Table of minimum direct gaps for crystals that contain oxygen

Calculated minimum direct gaps of 17 crystals that contain oxygen (rev-vdW-DF2, Quantum ESPRESSO). The mean atomic mass is not calculated but follows from the formula.

| crystal | structure | mean atomic mass (u) | minimum direct gap (eV) |
|---|---|---|---|
| WMoO6 | Amm2 | 47.0 | 0.94 |
| HgWTeO6 | P-42_1m | 67.6 | 2.50 |
| CdGe2SnO4 | Cm | 55.0 | 1.15 |
| RuO4 | C2/c | 33.0 | 2.39 |
| Si2O3 | Cmcm | 20.8 | 0.76 |
| Sr2TaBiO6 | Pmm2 | 66.1 | 2.20 |
| W3MoO8 | Imm2 | 64.6 | 1.33 |
| GeSnO2 | Pma2 | 55.8 | 2.24 |
| Sn2PbO3 | P2_1/m | 82.1 | 1.86 |
| SnPbO2 | Cm | 89.5 | 1.55 |
| WMo2O6 | P3m1 | 52.4 | 1.28 |
| ZnPtO2 | P4/nmm | 73.1 | 0.83 |
| Tl2O | R-3m | 141.6 | 0.53 |
| ZrWO5 | Pmc2_1 | 50.7 | 1.12 |
| MgSn2O3 | P4/nmm | 51.6 | 1.69 |
| Au2TeO3 | Pma2 | 94.9 | 0.76 |
| GePbO2 | Pnma | 78.0 | 2.15 |

Across the table, mean atomic mass and minimum direct gap vary without a clear relation. CdGe2SnO4 and GeSnO2 have nearly the same mean atomic mass (55.0 u and 55.8 u) but a clearly different minimum direct gap (1.15 eV and 2.24 eV).